The table lists the mean nearest-neighbour distance, elastic constant C44, elastic constant C12 and density of 11 crystals that contain aluminium, all calculated with MACE-MPA-0 in MACE 0.3.16.

```
crystal       structure  mean nearest-neighbour distance (Å)  C44 (GPa)  C12 (GPa)  density (g/cm³)
Ta4AlTe4Se4       F-43m                                 2.58         30         46            7.822
AlGa6As3P4          R3m                                 2.41         36         52            4.285
Al2FeCoAs2         R-3m                                 2.41         55         64            5.855
Al4Ga4As3PN4        R3m                                 2.07         32         68            4.385
AlCdCoRu           P4mm                                 2.58         90         83            8.539
Sc5Al2N7           R-3m                                 2.18        137        127            4.199
Al3CoNiIr          P3m1                                 2.51         65        137            8.567
ScAlN2             R-3m                                 2.13        126        138            4.157
Sc3AlO6             R-3                                 2.00         91        143            3.853
AlNiCuRu          F-43m                                 2.53        106        164            8.287
Nb4Al3C6       P6_3/mmc                                 2.11        144        203            5.859
```

The highest elastic constant C12 in the table, 203 GPa, was found for Nb4Al3C6. The lowest, 46 GPa, was found for Ta4AlTe4Se4. Where the elastic constant C12 was higher, the elastic constant C44 was usually higher too.

Sc3AlO6 and Sc5Al2N7 went against this. With an elastic constant C12 of 143 GPa, Sc3AlO6 exceeded Sc5Al2N7, at 127 GPa, yet the elastic constant C44 of Sc3AlO6 was 91 GPa and thus lower than the 137 GPa of Sc5Al2N7. A pair with nearly equal elastic constant C12 was Al3CoNiIr, at 137 GPa, and ScAlN2, at 138 GPa. The elastic constant C44 was 65 GPa for the first and 126 GPa for the second.

These calculations did not establish that all of the crystals can be made. Some of them have been described only on paper.